Here is a table of 10 films that contain oxygen with their electron affinity and band gap, all calculated with LDA in GPAW 26.7.0. All structures used here come from an earlier relaxation with r2SCAN.

```
crystal	crystal structure	film	electron affinity (eV)	band gap (eV)
MgO(11-20)	wurtzite	6.6 Å	2.990	3.016
SiO2(110)	I-42d	10.6 Å	4.660	3.709
BaO(001)	rock salt	11.0 Å	1.284	2.133
LaLuO3(11-20)	P3m1	7.5 Å	1.706	2.783
SiGeO4(010)	Cmmm	6.1 Å	5.628	2.492
ZrSO(100)	P4/nmm	5.4 Å	4.404	1.575
BaTeO3(001)	P2_1/m	6.8 Å	1.706	3.661
CuBiSeO(100)	P4/nmm	3.9 Å	3.771	0.350
TiO2(001)	Pbcn	9.8 Å	4.818	2.459
PbSO3(010)	P2_1/m	10.8 Å	3.197	2.854
```

SiGeO4(010) has the largest electron affinity, at 5.628 eV, while BaO(001) has the smallest, at 1.284 eV. Comparing the electron affinity with the band gap across the table, no obvious trend shows up.